### Table of crystals that contain tantalum with their computed band gap, maximum zone-centre phonon frequency without LO shift, minimum optical phonon frequency and effective hole mass

What you see in the table are the band gap, maximum zone-centre phonon frequency without LO shift, minimum optical phonon frequency and effective hole mass of 6 crystals that contain tantalum, calculated with HSE06 using the unnamed plane-wave code.

| crystal | structure | band gap (eV) | max. phonon at Γ, no LO shift (cm⁻¹) | min. optical phonon at Γ (cm⁻¹) | hole mass (mₑ) |
|---|---|---|---|---|---|
| YTaO4 | Cmc2_1 | 5.20 | 917 | 75.2 | 2.06 |
| Lu2TaN3O | Immm | 1.21 | 807 | −266.6 | 0.28 |
| Sc2TaN3O | Immm | 1.02 | 847 | −292.7 | 0.60 |
| Y2TaN3O | Immm | 1.21 | 776 | −237.1 | 0.30 |
| La2TaN3O | Immm | 1.26 | 658 | −146.1 | 0.38 |
| LuTaO4 | Cmc2_1 | 5.18 | 938 | 70.0 | 1.87 |

As a rough pattern, crystals with a larger effective hole mass also tend to have a higher maximum zone-centre phonon frequency without LO shift, though not every pair follows it. La2TaN3O and Lu2TaN3O go against the trend. La2TaN3O has the larger effective hole mass of the two (0.38 mₑ versus 0.28 mₑ), but its maximum zone-centre phonon frequency without LO shift of 658 cm⁻¹ is lower than the 807 cm⁻¹ we get for Lu2TaN3O. One thing to watch for in this table: a negative frequency is how the code reports an imaginary one. If you see it, the structure isn't stable in this form.